## Defect formation energy, maximum shift of a host atom and outward shift of the neighbours of point defects in crystals that contain aluminium

We calculated defect formation energy, maximum shift of a host atom and outward shift of the neighbours for 14 point defects in crystals that contain aluminium with r2SCAN+D3(BJ)-ATM, running the unnamed code. The values follow.

```
crystal,crystal structure,defect,defect formation energy (eV),max. shift of a host atom (Å),mean outward shift of neighbours (Å)
Al2O3,C2/m,"Al vacancy (6-fold site), cell of 29 atoms",13.49,0.37,0.2
Sc2AlInO6,R3,"Al vacancy, cell of 39 atoms",13.34,0.35,0.3
ScAl3O6,R3,"O vacancy (site 2 of 2), cell of 39 atoms",7.27,0.13,0.0
Al3GaO6,Cm,"O vacancy (site 5 of 6), cell of 39 atoms",7.13,0.20,-0.1
Sc3AlN4,R-3m,"N vacancy (next to 6 Sc), cell of 31 atoms",4.48,0.06,0.1
ScZnAlO4,R3m,"O vacancy (next to 1 Al and 3 Zn), −3% biaxial strain in the (0001) plane, cell of 27 atoms",4.30,0.28,-0.1
AlGa2InO6,R3,"In-on-Al antisite, cell of 40 atoms",4.21,0.23,0.2
Al4CdP4Se,R3m,"P-on-Al antisite (site 1 of 4), cell of 40 atoms",3.28,0.13,0.0
La2Al2I,P6_3/mmc,"La vacancy, cell of 39 atoms",2.97,0.04,0.0
ZrAl3,I4/mmm,"Al vacancy (site 3 of 3), cell of 39 atoms",2.01,0.05,0.0
Al8Mo3,C2/m,"Mo vacancy (12-fold site), cell of 32 atoms",1.07,0.15,0.0
TiTaAlC,P6_3mc,"Ta-on-Ti antisite, cell of 32 atoms",0.47,0.02,0.0
Al3Ga3Sb5As,Cm,"As-on-Sb antisite (site 3 of 5), cell of 24 atoms",-0.55,0.15,-0.1
AlCu3,Fm-3m,"Al-on-Cu antisite (next to 8 Cu), cell of 32 atoms",-0.57,0.03,0.0
```

At the ends of the maximum shift of a host atom range stand the Ta-on-Ti antisite in TiTaAlC, with 0.02 Å, and the Al vacancy in Al2O3, with 0.37 Å. Where the maximum shift of a host atom is larger, the defect formation energy is mostly higher too. The tendency fails for the In-on-Al antisite in AlGa2InO6 and the O vacancy in ScAl3O6: maximum shift of a host atom 0.23 Å against 0.13 Å, defect formation energy 4.21 eV against 7.27 eV. The crystal with the larger maximum shift of a host atom, the In-on-Al antisite in AlGa2InO6, has the lower defect formation energy. Split by whether they contain oxygen, the crystals give mean maximum shifts of a host atom of 0.26 Å for the 6 that do and 0.08 Å for the others. The defects carry no charge, and their energies assume exchange of atoms with the pure elements.